### Crystals that contain germanium: onset of strong absorption, band gap and reflectance at 589 nm

This table lists the onset of strong absorption, band gap and reflectance at 589 nm of 6 crystals that contain germanium, calculated with MVS in VASP. Before the present calculations, each structure was relaxed with r2SCAN+rVV10. The mean atomic mass is determined by the formula and is therefore independent of the method used.

<table>
<tr><th>crystal</th><th>structure</th><th>onset of absorption above 10 per μm (eV)</th><th>band gap (eV)</th><th>reflectance at 589 nm (%)</th><th>mean atomic mass (u)</th></tr>
<tr><td>PdGeTe3</td><td>C2/m</td><td>1.5</td><td>0.71</td><td>45.47</td><td>112</td></tr>
<tr><td>GePb5O8</td><td>P-1</td><td>3.1</td><td>2.81</td><td>18.91</td><td>88</td></tr>
<tr><td>PdGeS3</td><td>C2/m</td><td>2.1</td><td>1.27</td><td>30.35</td><td>55</td></tr>
<tr><td>GeSnO3</td><td>R-3</td><td>3.6</td><td>3.09</td><td>12.68</td><td>48</td></tr>
<tr><td>PdGeO3</td><td>C2/m</td><td>4.2</td><td>0.76</td><td>15.71</td><td>45</td></tr>
<tr><td>Ge2O3</td><td>R-3</td><td>4.1</td><td>3.32</td><td>11.90</td><td>39</td></tr>
</table>

A higher onset of strong absorption goes, for most of the crystals, with a lower mean atomic mass. One case that departs from this is GePb5O8, whose onset of strong absorption of 3.1 eV exceeds the 2.1 eV of PdGeS3, while its mean atomic mass of 88 u is higher than the 55 u of PdGeS3. For the 3 crystals that contain palladium, the onset of strong absorption averages 2.6 eV. The other crystals average 3.6 eV.